**Shear modulus, electronic permittivity and maximum zone-centre phonon frequency without LO shift of crystals of space group Pmn2_1**

Each of the 12 crystals of space group Pmn2_1 in the table was calculated with PBEsol in VASP 6.6.1, and the columns give the shear modulus, electronic permittivity and maximum zone-centre phonon frequency without LO shift that came out.

```
crystal  shear modulus (GPa)  electronic relative permittivity  max. phonon at Γ, no LO shift (cm⁻¹)
In2SeS                    20                              12.2                                 291.4
Mg2TeSe                   13                               5.3                                 293.0
GaInS2                    26                              10.0                                 357.2
Al2SeS                    15                               6.6                                 467.4
RuSO                     111                              13.2                                 580.6
GaAlN2                   114                               5.1                                 714.3
TaSbO4                    50                               6.1                                 762.6
HfGeO4                   114                               4.7                                 806.6
SiCN2                    140                               5.7                                1160.1
InHO2                     67                               4.3                                1842.8
AlHO2                    151                               3.2                                1977.6
GaHO2                    102                               4.0                                2075.5
```

Most crystals with a higher maximum zone-centre phonon frequency without LO shift show a lower electronic permittivity, but this holds as a tendency rather than a rule. An example that breaks the trend is RuSO, which has a higher maximum zone-centre phonon frequency without LO shift than Mg2TeSe (580.6 cm⁻¹ and 293.0 cm⁻¹) but an electronic permittivity that is higher (13.2 and 5.3). We see the same kind of deviation for SiCN2 relative to GaAlN2. Its maximum zone-centre phonon frequency without LO shift is higher (1160.1 cm⁻¹, compared with 714.3 cm⁻¹ for GaAlN2), and still its electronic permittivity is higher, at 5.7 as opposed to 5.1. Among these crystals, In2SeS has the lowest maximum zone-centre phonon frequency without LO shift, 291.4 cm⁻¹, while GaHO2 has the highest maximum zone-centre phonon frequency without LO shift, 2075.5 cm⁻¹. The maximum zone-centre phonon frequency without LO shift of In2SeS (291.4 cm⁻¹) is very close to that of Mg2TeSe (293.0 cm⁻¹), while the electronic permittivity is clearly different: 12.2 for In2SeS and 5.3 for Mg2TeSe.